**Band gap on the k-point mesh and lattice parameter b of crystals of space group P2_12_12_1 that contain oxygen from calculation**

We calculated the band gap on the k-point mesh and lattice parameter b of 15 crystals of space group P2_12_12_1 that contain oxygen with PBE+U as implemented in VASP 6.6.1, and the table that follows reports the values obtained. Zero stands for any gap under 0.1 eV.

\begin{tabular}{lrr}
\hline
crystal & gap on the k-point mesh (eV) & b (Å) \\
\hline
CaCrRhO4 & 0.1 & 6.24 \\
MnCrSnO4 & 0.1 & 6.27 \\
NaTlNi2O3 & 1.3 & 6.38 \\
NaFe2AgO3 & 0.2 & 6.45 \\
MnCoAg2O3 & 0.7 & 6.54 \\
KNaMn2O3 & 1.3 & 6.60 \\
MnFeAg2O3 & 0.7 & 6.65 \\
CaTlNiO4 & 0.8 & 6.65 \\
NaNiGeO4 & 2.0 & 7.45 \\
CsRbMnO2 & 0.5 & 7.51 \\
KSrVO4 & 3.9 & 7.57 \\
SrMnTlO4 & 1.5 & 7.65 \\
RbSrVO4 & 3.9 & 7.71 \\
CsSrVO4 & 3.9 & 8.12 \\
KFeAsO4 & 2.4 & 8.58 \\
\hline
\end{tabular}

Although the lattice parameter b is almost identical for CsRbMnO2 (7.51 Å) and KSrVO4 (7.57 Å), their band gap on the k-point mesh differs markedly, at 0.5 eV against 3.9 eV. A general tendency emerges from the data, in that a larger band gap on the k-point mesh is usually found in crystals with a larger lattice parameter b. One pair that departs from this trend is CsRbMnO2 and NaTlNi2O3. Although the lattice parameter b of CsRbMnO2 is larger (7.51 Å compared with 6.38 Å), its band gap on the k-point mesh of 0.5 eV is smaller than the 1.3 eV found for NaTlNi2O3. The mean band gap on the k-point mesh amounts to 3.9 eV among the 3 crystals that contain vanadium and to 1.0 eV among the remaining ones.